**Computed density, elastic constant C12 and maximum zone-centre phonon frequency without LO shift for selected crystals that contain gallium**

The values in the table were not taken from experiment but calculated with SevenNet-0 in SevenNet: they gave the density, elastic constant C12 and maximum zone-centre phonon frequency without LO shift of 15 crystals that contain gallium.

| crystal | density (g/cm³) | C12 (GPa) | max. phonon at Γ, no LO shift (cm⁻¹) |
|---|---|---|---|
| Ga5InP6 (R3) | 4.1 | 54 | 337.62 |
| AlGa4SbAs4 (R3m) | 4.9 | 38 | 295.10 |
| Gd2GaAu2Sb (P-6m2) | 10.7 | 107 | 179.11 |
| Zn2GaPt (F-43m) | 10.8 | 126 | 141.77 |
| NbGa10Mo (R-3) | 7.4 | 75 | 196.16 |
| YAl4GaN6 (P3m1) | 4.0 | 115 | 768.98 |
| Mn6AlGaC2 (P4/mmm) | 6.7 | 98 | 587.25 |
| Al3Ga2BiAs4 (R3m) | 4.8 | 41 | 302.92 |
| Al2Ga4AsN5 (P3m1) | 5.1 | 101 | 723.35 |
| Sc2AlGaO6 (R3) | 4.5 | 157 | 655.73 |
| Ga4NiCu4Pt (P4mm) | 9.6 | 131 | 241.76 |
| AlGaB2N4 (P3m1) | 4.3 | 196 | 1105.38 |
| Ga2Ni2N (P4/mmm) | 7.7 | 126 | 674.69 |
| ScGaInAs3 (P3m1) | 4.6 | 40 | 256.37 |
| LaGaCd (P-6m2) | 7.0 | 78 | 132.70 |

In this set, the density ranged from 4.0 g/cm³ for YAl4GaN6 to 10.8 g/cm³ for Zn2GaPt. Crystals with a higher density mostly had a lower maximum zone-centre phonon frequency without LO shift, though the tendency was not strict.

Comparing Ga2Ni2N with ScGaInAs3 gave a counterexample. The density of Ga2Ni2N, 7.7 g/cm³, was higher than that of ScGaInAs3, 4.6 g/cm³, whereas its maximum zone-centre phonon frequency without LO shift, 674.69 cm⁻¹, was higher than the 256.37 cm⁻¹ found for ScGaInAs3. Likewise, Al2Ga4AsN5 did not follow the pattern. Its density was 5.1 g/cm³, higher than the 4.1 g/cm³ of Ga5InP6, while its maximum zone-centre phonon frequency without LO shift was 723.35 cm⁻¹ and thus higher than the 337.62 cm⁻¹ found for Ga5InP6. Averaged over the 7 crystals that contain aluminium, the density was 4.9 g/cm³. The remaining crystals averaged 7.7 g/cm³.